Calculated lattice parameter a, density of states near the Fermi level and density for crystals of space group P3m1 that contain bismuth

We calculated the lattice parameter a, density of states near the Fermi level and density of 11 crystals of space group P3m1 that contain bismuth with LDA, using CP2K, and list them in the table. Unlike the other columns, the mean atomic mass is not calculated but taken from the chemical formula.

<table>
<tr><th>crystal</th><th>a (Å)</th><th>mean atomic mass (u)</th><th>DOS within 0.2 eV of the Fermi level (states/eV per atom)</th><th>density (g/cm³)</th></tr>
<tr><td>Ga2InBiN2</td><td>3.30</td><td>81.88</td><td>0.203</td><td>7.57</td></tr>
<tr><td>AlBBiAs</td><td>3.31</td><td>80.42</td><td>0.367</td><td>6.75</td></tr>
<tr><td>Ni3Si5Bi</td><td>3.77</td><td>58.39</td><td>0.252</td><td>6.60</td></tr>
<tr><td>CaSn2BiAs</td><td>5.10</td><td>112.28</td><td>0.568</td><td>6.39</td></tr>
<tr><td>In5Ni2Ag2Bi</td><td>4.46</td><td>111.62</td><td>0.459</td><td>9.20</td></tr>
<tr><td>Ga3BiSbP</td><td>4.18</td><td>95.15</td><td>0.090</td><td>6.11</td></tr>
<tr><td>CaCd2BiAs</td><td>4.51</td><td>109.76</td><td>0.044</td><td>7.09</td></tr>
<tr><td>Ga2InBi2P</td><td>4.30</td><td>117.20</td><td>0.128</td><td>6.81</td></tr>
<tr><td>Al2GaBiAs2</td><td>4.13</td><td>80.42</td><td>0.038</td><td>5.35</td></tr>
<tr><td>Ga2InBiP2</td><td>4.12</td><td>87.53</td><td>0.074</td><td>5.86</td></tr>
<tr><td>GaIn2BiP2</td><td>4.22</td><td>95.05</td><td>0.033</td><td>5.93</td></tr>
</table>

On the whole, the mean atomic mass is higher where the lattice parameter a is larger, although the rule is not strict. Ni3Si5Bi and Ga2InBiN2 provide a counterexample. The lattice parameter a of Ni3Si5Bi is larger (3.77 Å against 3.30 Å), but the mean atomic mass of Ni3Si5Bi is lower (58.39 u against 81.88 u). Because LDA tends to give slightly smaller volumes than measured, the densities it yields are usually slightly too high.